### Calculated minimum optical phonon frequency, mean nearest-neighbour distance, formation energy and elastic constant C33 of crystals that contain arsenic

The table below lists the minimum optical phonon frequency, mean nearest-neighbour distance, formation energy and elastic constant C33 of 9 crystals that contain arsenic. All values were calculated with PET-MAD-S 1.6 in UPET.

| crystal | min. optical phonon at Γ (cm⁻¹) | mean nearest-neighbour distance (Å) | formation energy (eV/atom) | C33 (GPa) |
|---|---|---|---|---|
| LiCu4As2P (P4/mmm) | -93 | 2.38 | -0.0317 | 124 |
| Ga5SbAs2N4 (P3m1) | 24 | 2.05 | -0.2332 | 119 |
| Ga7Sb6As (R3m) | 27 | 2.61 | -0.2525 | 106 |
| Ga5Sb4As (R3m) | 36 | 2.59 | -0.2606 | 109 |
| Al7As5P2 (R3m) | 42 | 2.42 | -0.6444 | 144 |
| AlPd2Ir2As (P4mm) | 52 | 2.40 | -0.3859 | 308 |
| Ru2Mo2As3C (P3m1) | 64 | 2.40 | 0.1140 | 349 |
| ScGaAs2 (R-3m) | 117 | 2.68 | -0.6580 | 155 |
| GaBAsN (R3m) | 132 | 1.79 | -0.3458 | 341 |

Crystals with a higher minimum optical phonon frequency mostly have a higher elastic constant C33 as well, though this is a tendency and not a strict rule. Ga7Sb6As and LiCu4As2P go against this trend. Ga7Sb6As has the higher minimum optical phonon frequency of the two (27 cm⁻¹ against -93 cm⁻¹), yet its elastic constant C33 (106 GPa) is lower than that of LiCu4As2P (124 GPa). Some entries in the phonon table are negative. Read these as imaginary frequencies, which tell us that the structure in its present form is not stable.